# Table of volume per atom, effective electron mass and minimum direct gap for crystals that contain tungsten

I have now computed volume per atom, effective electron mass and minimum direct gap for 10 crystals that contain tungsten with LDA, running GPAW 26.7.0, and the results are collected in the following table.

```
crystal    structure  volume per atom (Å³)  electron mass (mₑ)  minimum direct gap (eV)
WMoO4          P-6m2                 11.00                0.61                    1.323
WSeS           P-3m1                 18.28                0.47                    1.766
WMoTeS3         P3m1                 18.50                0.54                    1.315
W3MoSe6S2       P3m1                 18.83                0.67                    0.747
W2Se3S          P3m1                 18.83                0.44                    1.372
W3MoSe7S        P3m1                 19.14                0.46                    1.275
BeWO4          F-43m                 19.32                2.56                    5.178
WSe2        P6_3/mmc                 19.47                0.43                    1.620
W2Te2SeS        P3m1                 20.98                0.51                    1.210
WMoTe2S2          Cm                 21.01                0.51                    1.169
```

Of the crystals in the table, BeWO4 has the largest effective electron mass (2.56 mₑ) and WSe2 the smallest effective electron mass (0.43 mₑ). The values of effective electron mass do not follow the volume per atom in any obvious way. BeWO4 and WSe2 have nearly the same volume per atom (19.32 Å³ and 19.47 Å³), yet their effective electron mass differs clearly, at 2.56 mₑ against 0.43 mₑ. Averaged over the 7 crystals that contain sulfur, the effective electron mass is 0.51 mₑ. For the rest it is 1.20 mₑ.